Crystals that contain zinc compared by degree of spin polarisation near the Fermi level, density of states near the Fermi level and maximum atomic spin moment

In this section we look at 8 crystals that contain zinc, whose degree of spin polarisation near the Fermi level, density of states near the Fermi level and maximum atomic spin moment were calculated with PBEsol in VASP 6.6.1 and are given in the table below. The mean atomic mass listed in the table follows from the formula of each crystal and does not depend on the calculations.

| crystal | structure | degree of spin polarisation (%) | mean atomic mass (u) | DOS within 0.2 eV of the Fermi level (states/eV per atom) | max. spin moment of an atom (μB) |
|---|---|---|---|---|---|
| TmZn | CsCl type | 85 | 117 | 3.9 | 1.3 |
| MgZn2CuO4 | Pm | 70 | 35 | 0.4 | 0.6 |
| ZnCoPb2O4 | P4/mmm | 70 | 75 | 0.5 | 1.9 |
| ZnFe2Ru | Heusler | 57 | 70 | 1.2 | 2.5 |
| ZnCuO2 | I-42d | 38 | 40 | 0.7 | 0.5 |
| MgZnCuO3 | P3m1 | 34 | 34 | 0.5 | 0.2 |
| Zn2FeW | P4/mmm | 4 | 93 | 0.5 | 2.5 |
| ZnCr4SnC2 | P-6m2 | 3 | 52 | 0.9 | 0.6 |

Averaging over the 3 crystals that contain copper, we obtain a maximum atomic spin moment of 0.4 μB, whereas the rest of the table gives 1.8 μB. In most cases, a crystal with a higher mean atomic mass also has a larger maximum atomic spin moment, though this should be read as a tendency rather than a strict rule. The tendency does not hold for TmZn and ZnFe2Ru. With a higher mean atomic mass (117 u against 70 u), TmZn still has a smaller maximum atomic spin moment (1.3 μB against 2.5 μB).